## Computed values of ionisation energy, electron affinity and band gap in films with (10-10) faces

Below are ionisation energy, electron affinity and band gap for 13 films with (10-10) faces. Every value is a calculated result. The calculations used r2SCAN and were run in VASP 6.6.1. The crystal structures were relaxed beforehand with PBE.

```
crystal	crystal structure	film	ionisation energy (eV)	electron affinity (eV)	band gap (eV)
C(10-10)	P6_3/mmc	4.4 Å, H-capped	3.676	0.6	3.0
LiCl(10-10)	wurtzite	3.4 Å	7.977	1.2	6.8
AlN(10-10)	wurtzite	13.6 Å	5.852	2.7	3.1
CaMgS2(10-10)	R-3m	6.7 Å	5.289	3.0	2.3
K2PtF6(10-10)	P-3m1	5.1 Å	6.028	3.2	2.9
Sc2InN3(10-10)	P-3m1	11.3 Å	3.768	3.3	0.5
ZnS(10-10)	–	13 Å, S at the surface	6.281	3.6	2.7
CdSe(10-10)	wurtzite	3.8 Å	5.864	3.8	2.1
AlP(10-10)	wurtzite	16.8 Å	5.941	3.8	2.2
Li3Al2GaO6(10-10)	P31m	13.9 Å	6.157	3.8	2.3
TiTl2As2S6(10-10)	P-3	11.4 Å	5.139	3.9	1.2
ZnO(10-10)	wurtzite	5.7 Å	6.063	4.4	1.7
CdS(10-10)	wurtzite	14.6 Å	6.197	4.4	1.7
```

In this table, a larger band gap tends to go with a smaller electron affinity. The tendency has exceptions. The tendency does not hold for every pair. For CdSe(10-10), the band gap is larger than for Sc2InN3(10-10) (2.1 eV and 0.5 eV), but the electron affinity is larger (3.8 eV and 3.3 eV). The largest band gap in the table is that of LiCl(10-10), 6.8 eV. The smallest is that of Sc2InN3(10-10), 0.5 eV.